This table covers 13 crystals of space group P-3m1 that contain selenium. For each, the maximum zone-centre phonon frequency without LO shift and density were computed with PET-OMAD-S. UPET was used.

| crystal | max. phonon at Γ, no LO shift (cm⁻¹) | density (g/cm³) |
|---|---|---|
| Sr2TiNbSe6 | 292 | 5.47 |
| CsAu3Se2 | 248 | 8.18 |
| Cd3SeS2 | 248 | 6.46 |
| RbAu3Se2 | 248 | 8.26 |
| KAu3Se2 | 248 | 8.17 |
| Sn3SeS2 | 209 | 5.65 |
| Cd5PbSe6 | 157 | 7.39 |
| GePb2Se3 | 155 | 7.71 |
| Cd3TeSe2 | 150 | 7.23 |
| Sn3TeSe2 | 145 | 6.39 |
| GaIn2Se3 | 137 | 6.38 |
| Sn3Te2Se | 136 | 6.51 |
| Cd3Te2Se | 132 | 7.31 |

In this table, no clear relation is seen between density and maximum zone-centre phonon frequency without LO shift. No steady rise or fall in density is found down the group: KAu3Se2 8.17 g/cm³, RbAu3Se2 8.26 g/cm³, CsAu3Se2 8.18 g/cm³. Only one element is changed.